Formation energy and band gap of crystals that contain tellurium

I calculated the formation energy and band gap of 11 crystals that contain tellurium with PBEsol. The program used was Quantum ESPRESSO. The results are collected in the table. The mean atomic mass is not a calculated result. It follows directly from the chemical formula.

```json
[
  {"crystal": "Zn3Cd2Te2Se3", "structure": "R3m", "formation energy (eV/atom)": -0.480, "mean atomic mass (u)": 91.31, "band gap (eV)": 0.000},
  {"crystal": "GeSb2Te4", "structure": "R-3m", "formation energy (eV/atom)": -0.016, "mean atomic mass (u)": 118.08, "band gap (eV)": 0.000},
  {"crystal": "Hg4TeS3", "structure": "I-42m", "formation energy (eV/atom)": -0.147, "mean atomic mass (u)": 128.27, "band gap (eV)": 0.000},
  {"crystal": "CuGeTe2", "structure": "P4/mmm", "formation energy (eV/atom)": 0.032, "mean atomic mass (u)": 97.84, "band gap (eV)": 0.000},
  {"crystal": "Hg6TeSe3S2", "structure": "C2", "formation energy (eV/atom)": -0.169, "mean atomic mass (u)": 136.01, "band gap (eV)": 0.000},
  {"crystal": "Zn2Hg4Te3Se2S", "structure": "Pm", "formation energy (eV/atom)": -0.246, "mean atomic mass (u)": 125.49, "band gap (eV)": 0.000},
  {"crystal": "Sb2Te3", "structure": "Immm", "formation energy (eV/atom)": -0.014, "mean atomic mass (u)": 125.26, "band gap (eV)": 0.000},
  {"crystal": "CaHfTe3", "structure": "Pnma", "formation energy (eV/atom)": -1.066, "mean atomic mass (u)": 120.27, "band gap (eV)": 0.265},
  {"crystal": "Ga2Tl2Te3Se", "structure": "Cmcm", "formation energy (eV/atom)": -0.371, "mean atomic mass (u)": 126.25, "band gap (eV)": 0.267},
  {"crystal": "Zn4BeCdHg2Te4Se4", "structure": "Fmm2", "formation energy (eV/atom)": -0.395, "mean atomic mass (u)": 100.65, "band gap (eV)": 0.336},
  {"crystal": "Mg4Cd4Te7Se", "structure": "P3m1", "formation energy (eV/atom)": -0.616, "mean atomic mass (u)": 94.94, "band gap (eV)": 1.106}
]
```

The formation energy ranges from -1.066 eV/atom for CaHfTe3 to 0.032 eV/atom for CuGeTe2. The formation energy and the band gap seem to move in opposite directions. There may be exceptions to this. Comparing Ga2Tl2Te3Se and Zn3Cd2Te2Se3 shows an exception. The formation energy is higher for Ga2Tl2Te3Se (-0.371 eV/atom) than for Zn3Cd2Te2Se3 (-0.480 eV/atom). The band gap, however, is larger for Ga2Tl2Te3Se (0.267 eV) than for Zn3Cd2Te2Se3 (0.000 eV).